We calculate the surface energy and work function of 15 films with (11-20) faces that contain hafnium. We use r2SCAN and run the calculations in the unnamed plane-wave code. The table below shows the results.

| crystal | crystal structure | film | surface energy (J/m²) | work function (eV) |
|---|---|---|---|---|
| BaHfAs2(11-20) | R-3m | 10.0 Å | 0.8 | 3.3 |
| Hf4BiAsP2(11-20) | P-6m2 | 5.6 Å | 1.6 | 4.1 |
| HfP(11-20) | P6_3/mmc | 7.3 Å | 1.8 | 4.0 |
| ZrHf(11-20) | WC type | 7.9 Å | 1.9 | 3.1 |
| Hf2AlN(11-20) | P6_3/mmc | 7.9 Å | 2.2 | 3.3 |
| HfVN2(11-20) | P-6m2 | 7.3 Å | 2.2 | 3.9 |
| ZrHfNbN3(11-20) | P3m1 | 7.9 Å | 2.6 | 3.2 |
| Hf3N2(11-20) | R-3m | 8.0 Å | 2.7 | 3.2 |
| HfWN2(11-20) | P-6m2 | 5.8 Å | 2.7 | 4.2 |
| HfMoCN(11-20) | P3m1 | 8.9 Å | 2.8 | 4.1 |
| ZrHfTiN3(11-20) | P3m1 | 7.8 Å | 2.8 | 3.1 |
| HfTiCN(11-20) | R3m | 7.8 Å | 3.3 | 3.2 |
| ZrHfCN(11-20) | R3m | 9.8 Å | 3.3 | 3.0 |
| ZrHfC2(11-20) | P-6m2 | 6.7 Å | 3.3 | 3.6 |
| HfNb2VC4(11-20) | R3m | 4.7 Å | 3.4 | 3.9 |

The work function ranges from 3.0 eV for ZrHfCN(11-20) to 4.2 eV for HfWN2(11-20). The surface energy neither rises nor falls in any clear way with the work function here. The mean work function is 3.2 eV for the 5 crystals that contain zirconium and 3.7 eV for all others.